Table of minimum direct gap, electron affinity and ionisation energy for films with (10-10) faces

This table covers minimum direct gap, electron affinity and ionisation energy for 10 films with (10-10) faces. The numbers come from calculations. They were run in GPAW with r2SCAN.

```
crystal,crystal structure,film,minimum direct gap (eV),electron affinity (eV),ionisation energy (eV)
ZrSiC2(10-10),P6_3mc,5.7 Å,0.54,2.8,2.93
BP(10-10),wurtzite,13.8 Å,1.66,4.4,5.09
Ga6SbAs5(10-10),P31m,12.1 Å,1.43,3.8,5.17
SiC(10-10),P6_3mc,"10.7 Å, H-capped",2.99,2.2,5.17
Cd3TeSe2(10-10),P6_3mc,11.4 Å,1.27,4.3,5.56
HgSe(10-10),P3_121,6.2 Å,1.32,4.4,5.72
CsCdBr3(10-10),P6_3/mmc,6.6 Å,3.90,2.2,6.05
MgTe(10-10),wurtzite,7.9 Å,3.13,3.0,6.09
BeS(10-10),wurtzite,14.8 Å,4.59,2.6,6.64
SiO2(10-10),R32,4.6 Å,4.47,3.0,7.42
```

There is a trend here. Where the minimum direct gap is larger, the ionisation energy is mostly higher as well. BP(10-10) and Cd3TeSe2(10-10) break this trend. BP(10-10) has the larger minimum direct gap of the two, 1.66 eV against 1.27 eV. Yet its ionisation energy is lower: 5.09 eV against 5.56 eV. A further exception follows. For SiC(10-10), the minimum direct gap is 2.99 eV. For HgSe(10-10), it is 1.32 eV. So SiC(10-10) has the larger minimum direct gap. But the ionisation energy of SiC(10-10) is lower, at 5.17 eV against 5.72 eV for HgSe(10-10). The top value of the minimum direct gap belongs to BeS(10-10): 4.59 eV. The bottom value belongs to ZrSiC2(10-10): 0.54 eV.